Using UPET 0.3.1, I obtained the density, transverse speed of sound and longitudinal speed of sound of 13 crystals of three elements at the PET-MAD-S 1.6 level. These calculated values are listed in the table. The mean atomic mass is given for reference and comes from the chemical formula, not from any calculation.

| crystal | structure | mean atomic mass (u) | density (g/cm³) | transverse speed of sound (km/s) | longitudinal speed of sound (km/s) |
|---|---|---|---|---|---|
| CsSbSe2 | P2/c | 103.2 | 4.285 | 0.96 | 2.0 |
| Li2Ag3Au3 | P-6m2 | 116.0 | 11.677 | 1.34 | 3.1 |
| Sn4Se7S | P1 | 88.3 | 4.706 | 1.53 | 2.6 |
| Sn3Se2S | Immm | 91.0 | 5.697 | 1.67 | 3.6 |
| Rb3NaH4 | C2 | 35.4 | 2.524 | 1.97 | 3.2 |
| HfWSe4 | Pc | 113.0 | 8.509 | 2.06 | 4.1 |
| In2SbP | P-4m2 | 95.6 | 5.281 | 2.14 | 4.0 |
| TiCu4Ir | F-43m | 82.4 | 10.978 | 2.83 | 5.2 |
| AlGaRh2 | Heusler | 75.6 | 9.426 | 3.06 | 5.6 |
| Ga2AsN | P-4m2 | 57.1 | 5.744 | 3.11 | 5.6 |
| Hf2TiN2 | P2/m | 86.6 | 11.041 | 3.17 | 5.5 |
| ZrSiC2 | P6_3mc | 35.8 | 4.423 | 3.94 | 7.5 |
| GaB5P6 | P31m | 25.8 | 3.327 | 6.14 | 9.8 |

Crystals with a higher transverse speed of sound tend to have a higher longitudinal speed of sound as well, although the trend is not strict. The trend breaks down for Hf2TiN2 relative to AlGaRh2. Its transverse speed of sound is higher, at 3.17 km/s against 3.06 km/s, but its longitudinal speed of sound is lower, at 5.5 km/s against 5.6 km/s.